Using Quantum ESPRESSO 7.5 with PBEsol, we obtained the formation energy and mean nearest-neighbour distance of 13 crystals that contain cadmium, listed below. Mean atomic masses are taken from the chemical formulas rather than from the calculations.

```
crystal    structure  formation energy (eV/atom)  mean nearest-neighbour distance (Å)  mean atomic mass (u)
CdAg2Pb        F-43m                       0.135                               3.0003                   134
Cd4PtRh       I4/mmm                      -0.204                               2.7233                   125
ZnCd5Te6        P31m                      -0.366                               2.7385                   116
Cd3Te2Se       I-4m2                      -0.419                               2.7358                   112
In2CdSe4       I-42m                      -0.534                               2.6115                    94
ZnCdSe2          R3m                      -0.586                               2.4897                    84
CdZnS2            Cm                      -0.715                               2.3702                    60
Zn3Cd2S5         R3m                      -0.716                               2.3569                    58
ZnCdO2        P4/mmm                      -1.101                               2.2555                    52
CdCo2SnO6         R3                      -1.206                               1.9398                    44
ZnCdO2            Cm                      -1.212                               2.0310                    52
Sr2CdFeO4     I4/mmm                      -1.946                               2.1139                    51
Ba3CdF8        Pm-3m                      -3.408                               2.4845                    56
```

The mean nearest-neighbour distance ranges from 1.9398 Å for CdCo2SnO6 to 3.0003 Å for CdAg2Pb. As a general tendency, the mean nearest-neighbour distance is larger in crystals whose mean atomic mass is higher. Cd4PtRh and ZnCd5Te6 go against this trend: Cd4PtRh has the higher mean atomic mass of the two (125 u against 116 u), yet its mean nearest-neighbour distance is smaller (2.7233 Å against 2.7385 Å).